The unnamed code was used to calculate the mean nearest-neighbour distance, density of states near the Fermi level and Fermi velocity of 11 crystals of two elements with LDA+SOC, and the results were entered in the table.

```
crystal               mean nearest-neighbour distance (Å)  DOS within 0.2 eV of the Fermi level (states/eV per atom)  mean Fermi velocity (×10⁵ m/s)
MoC (zinc blende)                                  2.0004                                                       0.58                             3.8
TaPd (CsCl type)                                   2.7432                                                       1.23                             4.0
TaPd (P4/nmm)                                      2.6629                                                       0.57                             4.4
TaPd (R-3m)                                        2.8036                                                       0.77                             5.2
NbC (zinc blende)                                  2.0669                                                       0.50                             5.4
ScTe (rock salt)                                   2.8722                                                       0.70                             5.8
TaC (zinc blende)                                  2.0604                                                       0.37                             6.8
ScSe (rock salt)                                   2.6701                                                       0.57                             6.8
PtPb2 (fluorite)                                   2.8702                                                       0.47                             7.5
ScS (rock salt)                                    2.5493                                                       0.49                             7.7
In2Pt (antifluorite)                               2.7314                                                       0.37                            11.0
```

Where a single element was replaced by the one below it in its group, the density of states near the Fermi level increased each time (ScS 0.49 states/eV per atom, ScSe 0.57 states/eV per atom, ScTe 0.70 states/eV per atom). The table showed a tendency for crystals of higher density of states near the Fermi level to have a lower Fermi velocity. Compared with TaPd (P4/nmm), ScTe had a higher density of states near the Fermi level, 0.70 states/eV per atom against 0.57 states/eV per atom, but a higher Fermi velocity, 5.8 ×10⁵ m/s against 4.4 ×10⁵ m/s, contrary to the tendency. The tendency did not hold for ScS and TaC either. Of the two, ScS had the higher density of states near the Fermi level (0.49 states/eV per atom, against 0.37 states/eV per atom for TaC), and yet the Fermi velocity of ScS, 7.7 ×10⁵ m/s, was higher than the 6.8 ×10⁵ m/s of TaC. Taken separately, the 3 crystals that contain palladium averaged 0.86 states/eV per atom in density of states near the Fermi level, while the others averaged 0.51 states/eV per atom.